Computed Fermi velocity and shear modulus for crystals of space group P4/mmm

Below are 8 crystals of space group P4/mmm with their Fermi velocity and shear modulus. All values were calculated with PBEsol in the unnamed plane-wave code.

```
crystal  mean Fermi velocity (×10⁵ m/s)  shear modulus (GPa)
NbVMo2                            6.837                   84
AgPd                              7.113                   51
ZrTaB2                            7.700                  132
Zn2CuAg                          12.112                   34
NbMo3                             7.188                  111
CoPt                              3.960                  126
NaSbTe2                           3.491                   16
Al2CoPt                           5.902                   73
```

ZrTaB2 has the highest shear modulus in the table, at 132 GPa, and NaSbTe2 the lowest, at 16 GPa. I can't see any clear relation between Fermi velocity and shear modulus in this table.